The minimum direct gaps in this table come from LDA calculations in FLEUR MaX-R8.1 and cover 8 crystals that contain silver. Structure relaxation was done earlier with PBEsol, and I kept those structures here. I took the mean atomic mass straight from the formula, not from the calculations.

```
crystal              minimum direct gap (eV)  mean atomic mass (u)
Ti2Ag5F13 (C2/m)                       1.661                    44
ScAgO2 (P6_3/mmc)                      2.681                    46
K4AlAgSn2 (C2/m)                       0.498                    66
AgCl (rock salt)                       2.972                    72
Li2Ag2TeSe (P4mm)                      0.215                    73
Cs2AgAuCl6 (I4/mmm)                    0.576                    78
AgBiO2 (P6_3/mmc)                      1.584                    87
AgI (rock salt)                        2.345                   117
```

I looked for a link between mean atomic mass and minimum direct gap here and did not find a clear one.